The formation energy, band gap on the k-point mesh and volume per atom of crystals that contain manganese

For 16 crystals that contain manganese, we calculated the formation energy, band gap on the k-point mesh and volume per atom with PBE+U, using VASP, and gathered the results in the table. Zero stands for any gap under 0.1 eV. Unlike the other properties, the mean atomic mass needs no calculation beyond simple arithmetic, since it comes straight from the formula.

\begin{tabular}{lrrrrr}
\hline
crystal & structure & formation energy (eV/atom) & gap on the k-point mesh (eV) & volume per atom (Å³) & mean atomic mass (u) \\
\hline
Ca4VMn2O10 & I4/mmm & -2.73 & 0.00 & 11.6 & 28.3 \\
Na3Mn2IrO6 & C2/m & -1.78 & 0.00 & 11.6 & 38.9 \\
LaMg3Mn4O12 & Im-3 & -2.48 & 0.00 & 10.4 & 31.2 \\
Mn3FeNi3O8 & C2/m & -1.57 & 0.00 & 10.7 & 35.0 \\
VMnCr2O8 & C2/m & -2.00 & 0.33 & 12.3 & 28.2 \\
NaMnOF3 & P2\_1 & -2.52 & 0.87 & 12.3 & 25.2 \\
K2Mn3O4 & C2/c & -1.82 & 1.04 & 16.4 & 34.1 \\
Cs2K4Mn2O7 & Pc & -1.74 & 1.31 & 21.2 & 42.9 \\
Mg3Mn9O16 & C2 & -2.27 & 1.41 & 11.4 & 29.4 \\
BaLiMnF6 & Cc & -3.38 & 1.84 & 15.5 & 34.8 \\
MnZnF5 & C2/c & -2.68 & 1.95 & 13.4 & 30.8 \\
NaLi2MnF6 & P2\_1/c & -3.01 & 2.26 & 11.6 & 20.6 \\
MnAl2Fe2O7 & Cc & -2.44 & 2.44 & 13.2 & 27.7 \\
Mn2S3O8 & C2/c & -1.77 & 2.44 & 16.7 & 25.7 \\
Rb2KMn2F7 & I4/mmm & -3.02 & 3.90 & 17.3 & 37.7 \\
CsMnF3 & P6\_3/mmc & -3.01 & 4.39 & 17.8 & 49.0 \\
\hline
\end{tabular}

No crystal in the table exceeds the volume per atom of Cs2K4Mn2O7, at 21.2 Å³, and none falls below that of LaMg3Mn4O12, at 10.4 Å³. There is a clear tendency here for a larger volume per atom to come with a larger band gap on the k-point mesh.

The trend does not hold for Cs2K4Mn2O7 and MnAl2Fe2O7. With 21.2 Å³ against 13.2 Å³, Cs2K4Mn2O7 is the one whose volume per atom is larger, but its band gap on the k-point mesh is smaller (1.31 eV against 2.44 eV). The 3 crystals that contain potassium have a mean volume per atom of 18.3 Å³, compared with 13.0 Å³ for the rest.